Calculated band gaps for crystals that contain gallium

We calculated the band gaps for 11 crystals that contain gallium, using PBEsol in SIESTA, and collected the results in the table that follows. All crystal structures had been relaxed with r2SCAN before these calculations were run. The mean atomic mass isn't a result of the calculations. It follows directly from the formula.

```
crystal             band gap (eV)  mean atomic mass (u)
Al3Ga5N8 (P3m1)               2.6                  33.9
Al3GaP4 (Cm)                  1.4                  34.3
Al2Ga3InN6 (P-4m2)            1.6                  38.5
ScGaIn2N4 (I-4m2)             0.0                  50.0
AlGaIn2P4 (Cm)                1.2                  56.3
Ga3Fe (P4_2/mnm)              0.4                  66.3
Ga3AlAs4 (R3m)                0.8                  67.0
Ga7Sb2As2P3 (R3m)             0.0                  69.6
Ga7SbAs8 (Pm)                 0.0                  75.6
Al2GaBSb4 (Cm)                0.2                  77.7
GaWB (Cmcm)                   0.0                  88.1
```

The mean atomic mass of Al3Ga5N8 is 33.9 u and that of Al3GaP4 is 34.3 u, about the same. Their band gaps, though, come out quite different: 2.6 eV and 1.4 eV. On the whole, the higher the mean atomic mass, the smaller the band gap, as a rule rather than without fail. An exception is Ga3AlAs4: its mean atomic mass is higher than that of ScGaIn2N4 (67.0 u against 50.0 u), yet its band gap is larger (0.8 eV against 0.0 eV). The mean band gap is 1.3 eV for the 6 crystals that contain aluminium and 0.1 eV for all the rest.